### Crystals of space group Pnma: volume per atom and maximum zone-centre phonon frequency without LO shift

Using SevenNet 0.13.0 with SevenNet-0, we calculated the volume per atom and maximum zone-centre phonon frequency without LO shift for 12 crystals of space group Pnma. The table shows what came out.

```
crystal  volume per atom (Å³)  max. phonon at Γ, no LO shift (cm⁻¹)
Pt3B                    13.73                                504.76
Ga2SiO5                 11.73                               1086.68
LiZnF3                  10.79                                473.57
ThS2                    22.62                                305.54
ThSe2                   25.75                                182.27
CoSi                    11.78                                398.76
NaAgS                   23.75                                252.81
Pd2Si                   14.56                                342.81
LaBO3                   12.66                               1319.21
ThTe2                   31.28                                136.18
LiHgPO4                 12.63                               1019.96
LiScO2                  12.02                                653.29
```

The maximum zone-centre phonon frequency without LO shift spans from 136.18 cm⁻¹ for ThTe2 to 1319.21 cm⁻¹ for LaBO3. Crystals with a higher maximum zone-centre phonon frequency without LO shift mostly have a smaller volume per atom. Not every pair fits. LaBO3 has a maximum zone-centre phonon frequency without LO shift of 1319.21 cm⁻¹ and LiZnF3 one of 473.57 cm⁻¹, so the maximum zone-centre phonon frequency without LO shift of LaBO3 is higher, but the volume per atom of LaBO3 is larger: 12.66 Å³, compared with 10.79 Å³ for LiZnF3. Replacing one element by heavier members of its group, ThS2 305.54 cm⁻¹, ThSe2 182.27 cm⁻¹, ThTe2 136.18 cm⁻¹, lowers the maximum zone-centre phonon frequency without LO shift each time.